Density of states near the Fermi level, net spin moment per atom and degree of spin polarisation near the Fermi level of crystals that contain nickel

The 8 crystals that contain nickel in the table come with their density of states near the Fermi level, net spin moment per atom and degree of spin polarisation near the Fermi level. These are PBEsol results from FLEUR MaX-R8.1. The crystal structures were relaxed beforehand with PBE.

\begin{tabular}{lrrrr}
\hline
crystal & structure & DOS within 0.2 eV of the Fermi level (states/eV per atom) & net moment per atom (μB) & degree of spin polarisation (\%) \\
\hline
MnNi & CsCl type & 0.764 & 2.20 & 59 \\
FeCoNiPd & P4mm & 0.974 & 1.38 & 69 \\
NiMoSi & half-Heusler & 1.119 & 0.44 & 19 \\
CoNiPt2 & Pmmm & 1.173 & 0.84 & 56 \\
Co3NiCu2 & C2/m & 1.341 & 0.91 & 75 \\
Co3Ni3Cu2 & R-3m & 1.361 & 0.84 & 76 \\
NiAu & WC type & 1.488 & 0.24 & 71 \\
NdNi2Ge2 & I4/mmm & 3.628 & 0.71 & 76 \\
\hline
\end{tabular}

Crystals with a higher density of states near the Fermi level mostly have a higher degree of spin polarisation near the Fermi level as well. Compare NiMoSi (density of states near the Fermi level 1.119 states/eV per atom, degree of spin polarisation near the Fermi level 19 %) with MnNi (density of states near the Fermi level 0.764 states/eV per atom, degree of spin polarisation near the Fermi level 59 %). Here the crystal with the higher density of states near the Fermi level has the lower degree of spin polarisation near the Fermi level. The highest density of states near the Fermi level in the table belongs to NdNi2Ge2, at 3.628 states/eV per atom. The lowest belongs to MnNi, at 0.764 states/eV per atom.